## Volume per atom, formation energy and density across crystals that contain carbon

Using GPAW at the PBE level, we have calculated the volume per atom, formation energy and density of 7 crystals that contain carbon, and the table below sets them side by side. The column for the mean atomic mass requires no calculation, as it is given by the formula of each crystal.

| crystal | volume per atom (Å³) | mean atomic mass (u) | formation energy (eV/atom) | density (g/cm³) |
|---|---|---|---|---|
| Si6SnC (R3m) | 19.118 | 37.4 | 0.283 | 3.2 |
| Nb3Al2WC2 (P3m1) | 14.303 | 67.6 | -0.464 | 7.8 |
| ZrTa5C6 (P-3m1) | 11.483 | 89.0 | -0.720 | 12.9 |
| SiSnC2 (P-4m2) | 13.180 | 42.7 | 0.353 | 5.4 |
| Si6GeC5 (Cm) | 11.996 | 25.1 | 0.046 | 3.5 |
| Hf2Si2Ge3C (Fmm2) | 18.939 | 80.4 | 0.185 | 7.0 |
| TaSi3C4 (P-43m) | 11.591 | 39.2 | 0.102 | 5.6 |

Of the crystals in the table, SiSnC2 has the highest formation energy, 0.353 eV/atom, and ZrTa5C6 the lowest, -0.720 eV/atom. The table suggests that the formation energy generally runs against the density: crystals whose density is higher mostly have a formation energy that is lower. The tendency does not hold for Hf2Si2Ge3C and Si6GeC5. With a higher density (7.0 g/cm³ against 3.5 g/cm³), Hf2Si2Ge3C still has a higher formation energy (0.185 eV/atom against 0.046 eV/atom).